Calculated longitudinal speed of sound, elastic constant C44 and elastic constant C33 for crystals of space group R3

So what's in the table: 9 crystals of space group R3, with longitudinal speed of sound, elastic constant C44 and elastic constant C33 for each, worked out using MACE-MPA-0 in MACE. Not all of these crystals are known to be makeable. Some exist only on paper, and calculations like these don't settle the question.

```
crystal    longitudinal speed of sound (km/s)  C44 (GPa)  C33 (GPa)
LaRuBi2O6                                 3.7       31.6        109
Ga2InSb3                                  3.8       21.1         91
Na3AsH6O7                                 5.2       22.1         92
TiCd2SnO6                                 5.5       23.9        167
AlFe2BiO6                                 6.1       54.9        228
Co3PtSi4                                  6.2       74.4        369
Ti2ZnCdO6                                 6.4       27.8        226
SrSc2SnO6                                 6.7       57.3        189
Ti2AlGaO6                                 7.6       63.5        220
```

- The range of longitudinal speed of sound runs from 3.7 km/s for LaRuBi2O6 up to 7.6 km/s for Ti2AlGaO6.
- In most cases, a crystal with a higher elastic constant C44 also has a higher longitudinal speed of sound.
- One exception is LaRuBi2O6 against Na3AsH6O7: LaRuBi2O6 has the higher elastic constant C44 (31.6 GPa versus 22.1 GPa), but its longitudinal speed of sound is lower, 3.7 km/s versus 5.2 km/s.
- The 3 crystals that contain titanium have a mean longitudinal speed of sound of 6.5 km/s, the rest 5.3 km/s.